### A table of bulk modulus and Young's modulus for crystals of space group Cmmm

Here we look at 10 crystals of space group Cmmm. For each of them the table gives the bulk modulus and Young's modulus, calculated with MACE-MPA-0 in MACE.

<table>
<tr><th>crystal</th><th>bulk modulus (GPa)</th><th>Young's modulus (GPa)</th></tr>
<tr><td>Ni5Pd2Pt</td><td>195</td><td>210</td></tr>
<tr><td>Mg3GeO4</td><td>143</td><td>165</td></tr>
<tr><td>CoPtRuSi6</td><td>150</td><td>64</td></tr>
<tr><td>Ti2NbN3</td><td>266</td><td>340</td></tr>
<tr><td>CoIr2RuSi8</td><td>169</td><td>70</td></tr>
<tr><td>ZrTiSe2S2</td><td>74</td><td>82</td></tr>
<tr><td>LaGdRu4Si4</td><td>126</td><td>177</td></tr>
<tr><td>Mn2FeNi9</td><td>199</td><td>258</td></tr>
<tr><td>Fe3CoNi2Sn6</td><td>110</td><td>144</td></tr>
<tr><td>Fe5Pt2Ru</td><td>188</td><td>189</td></tr>
</table>

Crystals with a higher Young's modulus tend to have a higher bulk modulus as well. An exception is LaGdRu4Si4. Its Young's modulus (177 GPa) is higher than that of CoIr2RuSi8 (70 GPa), while its bulk modulus (126 GPa) is lower than that of CoIr2RuSi8 (169 GPa). The 3 crystals that contain cobalt have a mean Young's modulus of 93 GPa, while the others average 203 GPa.